Point defects in crystals that contain silicon: defect formation energy and maximum shift of a host atom

Below you will find 7 point defects in crystals that contain silicon. Their defect formation energy and maximum shift of a host atom were computed with PET-OMat-S in UPET.

```
crystal	crystal structure	defect	defect formation energy (eV)	max. shift of a host atom (Å)
CoNiSi4	Imma	Co-on-Ni antisite (site 1 of 2), cell of 24 atoms	-0.195	0.02
Mg2Si	antifluorite	Si interstitial, cell of 25 atoms	1.939	0.05
Si2GeC	P-4m2	Ge-on-Si antisite, −1% biaxial strain in the (001) plane, cell of 32 atoms	0.500	0.09
SiGeSnN4	Cm	Ge vacancy (6-fold site), cell of 27 atoms	5.817	0.28
Si	diamond	H interstitial, cell of 33 atoms	1.362	0.43
Si3Sn	R-3m	Sn interstitial, cell of 33 atoms	2.976	2.37
CoNi3Si8	Pmmm	Co interstitial, cell of 25 atoms	-0.067	2.59
```

In this table there is no clear relation between defect formation energy and maximum shift of a host atom. The Co interstitial in CoNi3Si8 comes out on top in maximum shift of a host atom, at 2.59 Å, while the Co-on-Ni antisite in CoNiSi4 sits at the bottom with 0.02 Å.